**Results for crystals that contain nitrogen: mean nearest-neighbour distance and band gap**

Calculations with LDA in SIESTA 5.4.2 yield the mean nearest-neighbour distance and band gap of 13 crystals that contain nitrogen, which the table collects.

| crystal | mean nearest-neighbour distance (Å) | band gap (eV) |
|---|---|---|
| ZrTaCN (R3m) | 2.211 | 0.000 |
| Ta3Nb3P4N2 (P1) | 2.369 | 0.000 |
| Zr3N (P6_322) | 2.234 | 0.000 |
| Al2PN (R3m) | 2.017 | 0.000 |
| MgSnN2 (R3m) | 2.044 | 0.000 |
| CdGe2SnN4 (Cm) | 1.928 | 0.200 |
| YGaN2 (P-4m2) | 2.055 | 0.434 |
| AlGaIn6N8 (Cm) | 2.010 | 0.511 |
| SiGe5N8 (F-43m) | 1.882 | 1.790 |
| ScAl5N6 (P3m1) | 1.898 | 2.975 |
| NaLiSi2Ge2N6 (Cm) | 1.813 | 3.745 |
| BN (R3m) | 1.447 | 3.824 |
| AlN (P4_2/mnm) | 1.851 | 4.139 |

As a tendency, the band gap is smaller in those crystals whose mean nearest-neighbour distance is larger. Compare YGaN2 and Al2PN: the first has the larger mean nearest-neighbour distance, 2.055 Å against 2.017 Å, but its band gap is larger, 0.434 eV against 0.000 eV. CdGe2SnN4 and ScAl5N6 have nearly the same mean nearest-neighbour distance, 1.928 Å and 1.898 Å, but clearly different band gap: 0.200 eV against 2.975 eV.